The maximum shift of a host atom and defect formation energy in this table rest on calculations with SevenNet-l3i5+D3(BJ) in SevenNet and cover 7 point defects in crystals that contain indium.

```
crystal	crystal structure	defect	max. shift of a host atom (Å)	defect formation energy (eV)
GaInSe2	P-3m1	H interstitial, cell of 33 atoms	0.63	0.5
KInS2	R-3m	F interstitial, cell of 29 atoms	0.45	-2.5
InSb	zinc blende	In interstitial, cell of 33 atoms	2.74	1.2
ScZnInO4	R3m	F interstitial, cell of 29 atoms	0.25	-1.8
YSc2In2N5	R-3m	Cu interstitial, cell of 31 atoms	0.58	3.8
InAlN2	P3m1	Al-on-In antisite, cell of 36 atoms	0.23	-3.3
Ga2In2SeS3	P3m1	S interstitial, cell of 33 atoms	1.14	0.8
```

Crystals with a higher defect formation energy tend to have a larger maximum shift of a host atom as well, though not in every case. Against the trend, the maximum shift of a host atom of the Cu interstitial in YSc2In2N5 is smaller than that of the S interstitial in Ga2In2SeS3, 0.58 Å against 1.14 Å, although its defect formation energy is higher, 3.8 eV against 0.8 eV. Each defect is neutral, and its energy counts atoms as exchanged with the pure elements.